## Table of maximum gap near the Fermi level and maximum atomic spin moment for point defects in crystals that contain oxygen

The table below lists the maximum gap near the Fermi level and maximum atomic spin moment of 9 point defects in crystals that contain oxygen, calculated with LDA in SIESTA. Before these calculations, the structures were relaxed with PBE.

| crystal | crystal structure | defect | max. gap near the Fermi level (eV) | max. spin moment of an atom (μB) |
|---|---|---|---|---|
| KNbO3 | R3m | Nb vacancy, cell of 34 atoms | 2.047 | 0.834 |
| In2O3 | R-3c | In vacancy, cell of 29 atoms | 0.711 | 0.554 |
| TiWBi2O8 | C2 | Bi vacancy (site 1 of 2), cell of 23 atoms | 1.877 | 0.496 |
| YAlO3 | R-3c | Cd-doped, cell of 40 atoms | 4.418 | 0.095 |
| MgO | I4/mmm | P-doped, +0.8% biaxial strain in the (001) plane, cell of 54 atoms | 2.378 | 0.477 |
| Si2N2O | Cmc2_1 | Cl-doped, cell of 30 atoms | 3.661 | 0.207 |
| MgZn3O4 | P-43m | Zn vacancy, cell of 31 atoms | 1.486 | 0.299 |
| MgCdO2 | P3m1 | Cd vacancy, cell of 35 atoms | 0.877 | 0.366 |
| TiO2 | P3_121 | F-doped, cell of 27 atoms | 3.257 | 0.222 |

Taken as a whole, the table shows a tendency for the maximum gap near the Fermi level to be smaller in crystals whose maximum atomic spin moment is larger. For the Nb vacancy in KNbO3 (maximum atomic spin moment 0.834 μB, maximum gap near the Fermi level 2.047 eV) and the Cd vacancy in MgCdO2 (maximum atomic spin moment 0.366 μB, maximum gap near the Fermi level 0.877 eV), the tendency fails: the larger maximum atomic spin moment belongs to the Nb vacancy in KNbO3, yet its maximum gap near the Fermi level is larger. A further case of this kind is P-doped MgO compared with the Zn vacancy in MgZn3O4. Although P-doped MgO has the larger maximum atomic spin moment of the two, at 0.477 μB against 0.299 μB, its maximum gap near the Fermi level is larger, at 2.378 eV against 1.486 eV. At 0.834 μB, the maximum atomic spin moment of the Nb vacancy in KNbO3 is the largest listed here. The smallest value, 0.095 μB, is that of Cd-doped YAlO3.